Calculated defect formation energy, outward shift of the neighbours and maximum shift of a host atom for lithium vacancies in crystals that contain silicon

The table below lists the defect formation energy, outward shift of the neighbours and maximum shift of a host atom of 6 lithium vacancies in crystals that contain silicon, calculated with PBEsol in VASP 6.6.1.

```
crystal     crystal structure                                                                 defect  defect formation energy (eV)  mean outward shift of neighbours (Å)  max. shift of a host atom (Å)
LiGaSiO4                 C2/m                                           Li vacancy, cell of 27 atoms                          5.20                                   0.1                            0.1
Li2CdSiO4                C2/m  Li vacancy, −2.4% biaxial strain in the (001) plane, cell of 23 atoms                          3.97                                   0.0                            0.2
Li15Si4                 I-43d                            Li vacancy (13-fold site), cell of 37 atoms                          1.33                                   0.0                            0.4
Li2Si                    R-3m                            Li vacancy (13-fold site), cell of 23 atoms                          0.91                                   0.0                            0.2
Li2MgSi                 P-43m                             Li vacancy (site 2 of 3), cell of 31 atoms                          0.75                                  -0.4                            0.8
Li4Mg2SiSn               Cmm2                             Li vacancy (site 1 of 5), cell of 31 atoms                          0.22                                  -0.3                            0.8
```

Looking down the columns, the crystals with the larger maximum shift of a host atom usually have the smaller outward shift of the neighbours. These are neutral defects, and the energies count atoms as exchanged with the pure elements.